The table lists the distance to the site's neighbours and change in volume per atom of 15 point defects in crystals that contain copper. All values were calculated with PBEsol in the unnamed code.

```
crystal,crystal structure,defect,mean distance to neighbours (Å),change in volume (%)
CuScO2,P6_3/mmc,25% P,2.12,10.8
Cu2PdO4,I4_1/a,"P-doped, cell of 28 atoms",2.21,2.7
Cu2HgGeS4,Pmn2_1,"Cl-doped, cell of 32 atoms",2.58,1.6
GaCuS2,I-42d,10% Hg,2.50,1.3
MgCu2O3,Pmmn,8.33% C,2.03,1.2
CuPd,CsCl type,6.25% Pt,2.63,1.1
Al4CuPt3,R3,"Au-doped, cell of 32 atoms",2.65,1.1
AlGaCu2S4,I-42m,6.25% Zn,2.32,1.0
Al4CoCu2Ir,Cmm2,"Pd-doped, cell of 32 atoms",2.67,0.8
CdCu2GeTe4,I-42m,"In-doped, cell of 40 atoms",2.84,0.5
ScInCu2O4,C2/m,"N-doped, −0.75% biaxial strain in the (001) plane, cell of 32 atoms",1.77,0.2
Al5Ni2Cu3,Cm,25% Co,2.56,-0.2
CdCuAgSiSe4,I-4,"Ga-doped, cell of 32 atoms",2.60,-0.3
CaCu2O3,Pmmn,"Ga-doped, cell of 48 atoms",1.94,-0.5
Al8NiCuMo2,P4/mmm,"Si-doped, cell of 24 atoms",2.77,-0.9
```

The distance to the site's neighbours of In-doped CdCu2GeTe4 is 2.84 Å, the largest in the table. The distance to the site's neighbours of N-doped ScInCu2O4 is 1.77 Å, the smallest. Knowing the change in volume per atom of a crystal here says little about its distance to the site's neighbours. The mean distance to the site's neighbours is 2.01 Å for the 5 crystals that contain oxygen. It is 2.61 Å for the remaining crystals.